Crystals of space group P-3m1: elastic constant C11, volume per atom and maximum zone-centre phonon frequency without LO shift

Below are 7 crystals of space group P-3m1 with their elastic constant C11, volume per atom and maximum zone-centre phonon frequency without LO shift. The values come from calculations with MACE-MPA-0, run in MACE.

| crystal | C11 (GPa) | volume per atom (Å³) | max. phonon at Γ, no LO shift (cm⁻¹) |
|---|---|---|---|
| TiTaC | 377.51 | 13.425 | 552 |
| Ta3Nb3C2S4 | 274.27 | 14.528 | 571 |
| Zr2HfS6 | 271.87 | 18.425 | 328 |
| NbMnP2 | 209.10 | 14.241 | 324 |
| MgZn2Se3 | 117.76 | 19.776 | 263 |
| TiMnSb2 | 92.03 | 21.084 | 195 |
| Sr2CaTe3 | 62.37 | 36.185 | 189 |

The largest value of the elastic constant C11 is 377.51 GPa, for TiTaC. The smallest is 62.37 GPa, for Sr2CaTe3. The elastic constant C11 and the maximum zone-centre phonon frequency without LO shift tend to rise together. A higher elastic constant C11 mostly goes with a higher maximum zone-centre phonon frequency without LO shift. TiTaC is an exception. Its elastic constant C11 is higher than that of Ta3Nb3C2S4 (377.51 GPa against 274.27 GPa). But its maximum zone-centre phonon frequency without LO shift is lower: 552 cm⁻¹ against 571 cm⁻¹. The elastic constant C11 of Ta3Nb3C2S4 is 274.27 GPa, that of Zr2HfS6 is 271.87 GPa. These are almost equal. The maximum zone-centre phonon frequency without LO shift, however, is 571 cm⁻¹ for Ta3Nb3C2S4 and 328 cm⁻¹ for Zr2HfS6.